# Volume per atom, formation energy and density for a set of crystals of space group P-3m1

Each row of the table is one of 11 crystals of space group P-3m1, and the columns give its volume per atom, formation energy and density. The numbers were calculated in VASP with r2SCAN.

| crystal | volume per atom (Å³) | formation energy (eV/atom) | density (g/cm³) |
|---|---|---|---|
| NaLi2LaBi2 | 25.90 | -0.8833 | 6.3 |
| La2Te2S | 37.31 | -1.8899 | 5.0 |
| Cd3Ag2Au3Pd4 | 17.11 | -0.2466 | 12.7 |
| Ag3Bi2PSe6 | 23.22 | -0.1656 | 7.4 |
| Mg4ZnCdO6 | 9.97 | -2.4635 | 5.1 |
| SiGeO4 | 18.74 | -2.3100 | 2.4 |
| PtMo | 15.63 | 0.0894 | 15.5 |
| YInN2 | 13.66 | -0.9844 | 7.0 |
| LiYCu2P2 | 14.96 | -0.9212 | 5.3 |
| Y2PTe2S | 24.70 | -0.9574 | 5.6 |
| Ta5NbC6 | 11.17 | -0.7199 | 13.3 |

The highest density here is that of PtMo, 15.5 g/cm³, and the lowest is that of SiGeO4, 2.4 g/cm³. As a rule, the density is higher where the formation energy is higher. This is a tendency, not a strict law. Ag3Bi2PSe6 and Ta5NbC6 are an example where the tendency fails: the formation energy of Ag3Bi2PSe6 is higher (-0.1656 eV/atom against -0.7199 eV/atom), and still its density, 7.4 g/cm³, is lower than the 13.3 g/cm³ found for Ta5NbC6.